The workflow computed band gap on the k-point mesh and net spin moment per atom for 10 crystals of three elements. It used PBE+U as the method and VASP 6.6.1 as the program. The results are collected in the following table. Gaps under 0.1 eV are given as zero.

| crystal | gap on the k-point mesh (eV) | net moment per atom (μB) |
|---|---|---|
| Li3Mn2F7 (C2/c) | 4.3 | 0.0 |
| La2FeO4 (Cmce) | 2.5 | 0.0 |
| Ba3V2O8 (R-3m) | 3.8 | 0.0 |
| Cr2OsO6 (P4_2/mnm) | 0.0 | 0.0 |
| Co3TeF12 (I4/mmm) | 0.8 | 0.3 |
| EuZrSe3 (Pnma) | 0.0 | 1.4 |
| Fe7IrO12 (C2/m) | 0.0 | 1.6 |
| Eu3Zn10Rh (Pmmm) | 0.0 | 1.6 |
| Eu3Ir3Sb4 (I-43d) | 0.0 | 2.1 |
| Gd5Ge2Sn2 (Cmce) | 0.0 | 4.1 |

- As a rule, the band gap on the k-point mesh is smaller in crystals whose net spin moment per atom is larger.
- The tendency does not hold for every pair. For Co3TeF12, the net spin moment per atom is larger than for Cr2OsO6 (0.3 μB and 0.0 μB), but the band gap on the k-point mesh is larger (0.8 eV and 0.0 eV).
- Averaged over the 4 crystals that contain oxygen, the net spin moment per atom is 0.4 μB. Averaged over the others, it is 1.6 μB.